**Point defects in crystals that contain aluminium: substitution energy and change in volume per atom**

Using the unnamed code with r2SCAN, the substitution energy and change in volume per atom were calculated for 14 point defects in crystals that contain aluminium. The table shows the results.

```
crystal      crystal structure                                                              defect  substitution energy (eV)  change in volume (%)
Al2O3                      R3m                                          Pb-doped, cell of 35 atoms                       6.9                   4.3
Al3BN4                  Cmc2_1                                          Ge-doped, cell of 64 atoms                       3.5                   2.0
Al2GaInN4                   Cm                                          Mg-doped, cell of 32 atoms                       3.1                   1.3
AlGaPN                     R3m                                          Ge-doped, cell of 28 atoms                       1.5                   2.0
Al4CuPt3                    R3                                          Cd-doped, cell of 32 atoms                       1.3                   1.9
NbAlRu2                Heusler                                          Co-doped, cell of 32 atoms                       1.3                  −0.7
Al8Mo3                    C2/m                                          In-doped, cell of 33 atoms                       1.2                   1.3
AlGaInBSb4                  Cm                                          Ge-doped, cell of 32 atoms                       0.9                   0.5
AlFeCo2                Heusler                                          Mn-doped, cell of 32 atoms                       0.6                   1.5
Al12CuRu                  Amm2                                          Zn-doped, cell of 56 atoms                       0.2                  −0.1
Ti3Ta3Al2C4               P3m1                                          Hf-doped, cell of 48 atoms                       0.2                   0.8
AlCuPt2                 P4/mmm                                          Ni-doped, cell of 32 atoms                       0.2                  −0.2
SrAl2GaSi                P-3m1                                          Au-doped, cell of 40 atoms                      −0.7                   0.0
Al2PN                     C222  O-doped, +0.8% biaxial strain in the (110) plane, cell of 32 atoms                      −3.4                  −2.8
```

Looking at the change in volume per atom column, the largest value belongs to Pb-doped Al2O3 (4.3 %) and the smallest to O-doped Al2PN (−2.8 %). In most cases, a crystal with a larger change in volume per atom also has a higher substitution energy. Against this tendency, Hf-doped Ti3Ta3Al2C4 has a larger change in volume per atom than Co-doped NbAlRu2 (0.8 % against −0.7 %) and still a lower substitution energy (0.2 eV against 1.3 eV). Compare Cd-doped Al4CuPt3 and Mg-doped Al2GaInN4 as well. The change in volume per atom of Cd-doped Al4CuPt3 (1.9 %) is larger than that of Mg-doped Al2GaInN4 (1.3 %), while the substitution energy of Cd-doped Al4CuPt3 is lower, with 1.3 eV against 3.1 eV.